Crystals that contain oxygen compared by cohesive energies

The cohesive energies of 15 crystals that contain oxygen were calculated with PBEsol in VASP and are gathered in the table that follows. The crystal structures used here had been relaxed beforehand with AFQMC. The mean atomic mass needs no calculation of this kind, since it is fixed by the formula of each crystal.

```
crystal         structure  cohesive energy (eV/atom)  mean atomic mass (u)
MgO             CsCl type                       4.57                 20.15
MgO           zinc blende                       5.16                 20.15
BeO           zinc blende                       6.49                 12.51
CaSiO3   cubic perovskite                       6.39                 23.23
MgO             rock salt                       5.31                 20.15
CaGeO3   cubic perovskite                       5.57                 32.14
SrSiO3   cubic perovskite                       6.26                 32.74
BaO             rock salt                       5.34                 76.66
Li2O         antifluorite                       4.11                  9.96
SiPbO3   cubic perovskite                       5.58                 56.66
SrGeO3   cubic perovskite                       5.53                 41.65
SrO             rock salt                       5.40                 51.81
BeO             rock salt                       6.08                 12.51
CaO             rock salt                       5.80                 28.04
K2O          antifluorite                       2.82                 31.40
```

Of the crystals in the table, BeO (zinc blende) has the highest cohesive energy, at 6.49 eV/atom, and K2O has the lowest, at 2.82 eV/atom. Plotted against each other, the mean atomic mass and the cohesive energy of these crystals scatter without a clear trend. Averaged over the 3 crystals that contain silicon, the cohesive energy is 6.08 eV/atom, against 5.18 eV/atom for the rest. In the sequence BeO (rock salt) 6.08 eV/atom, MgO (rock salt) 5.31 eV/atom, CaO 5.80 eV/atom, SrO 5.40 eV/atom, BaO 5.34 eV/atom, only one element changes, descending its group, yet the cohesive energy goes up at some steps and down at others.